Values of formation energy, volume per atom and band gap in a set of crystals of space group C2/m that contain oxygen

For 6 crystals of space group C2/m that contain oxygen, the formation energy, volume per atom and band gap were calculated with PW91 using SIESTA 5.4.2, and the results are collected below. Mean atomic masses follow directly from the formulas and are not calculation results.

```
crystal,formation energy (eV/atom),volume per atom (Å³),mean atomic mass (u),band gap (eV)
Al2O3,-3.0319,9.65,20,4.40
Sc2Si2O7,-3.3429,11.74,23,4.34
Li2Al3AgO6,-2.4358,9.58,25,2.41
TiZnO3,-2.4386,11.64,32,2.09
BaMoP2O8,-2.3567,14.51,35,0.00
Lu2O3,-3.6173,13.21,80,3.91
```

The formation energy is usually lower where the band gap is larger. Compared with Lu2O3, Al2O3 has a larger band gap (4.40 eV versus 3.91 eV) and yet a higher formation energy (-3.0319 eV/atom versus -3.6173 eV/atom). Values of band gap range from 0.00 eV for BaMoP2O8 to 4.40 eV for Al2O3.

Band gaps calculated with PW91 are usually smaller than measured ones.